**Shear modulus and elastic constant C33 of crystals that contain indium**

The shear modulus and elastic constant C33 shown below for 11 crystals that contain indium were calculated with optB88-vdW, with every run done in CP2K.

| crystal | shear modulus (GPa) | C33 (GPa) |
|---|---|---|
| InSe (P-6m2) | 13.2 | 31.3 |
| InSe (P6_3/mmc) | 12.9 | 34.5 |
| InS (R3m) | 16.5 | 36.7 |
| LiInSe2 (P-4m2) | 14.7 | 41.5 |
| InCuTe2 (I-42d) | 17.5 | 57.5 |
| AlIn2Sb2As (I-4m2) | 22.8 | 65.5 |
| AlGaInSb3 (P3m1) | 23.8 | 84.6 |
| InBSb2 (R3m) | 21.8 | 109.5 |
| ScInN2 (P3m1) | 46.6 | 164.9 |
| InAgO2 (R-3m) | 21.7 | 290.6 |
| YAlInN3 (P3m1) | 71.9 | 361.2 |

Crystals with a higher elastic constant C33 tend to have a higher shear modulus as well, though not without exceptions. InAgO2 goes against the trend when set beside AlGaInSb3. Its elastic constant C33 is higher, 290.6 GPa against 84.6 GPa, while its shear modulus is lower, 21.7 GPa against 23.8 GPa. At the two ends of the shear modulus range stand YAlInN3, at the top with 71.9 GPa, and InSe (P6_3/mmc), at the bottom with 12.9 GPa.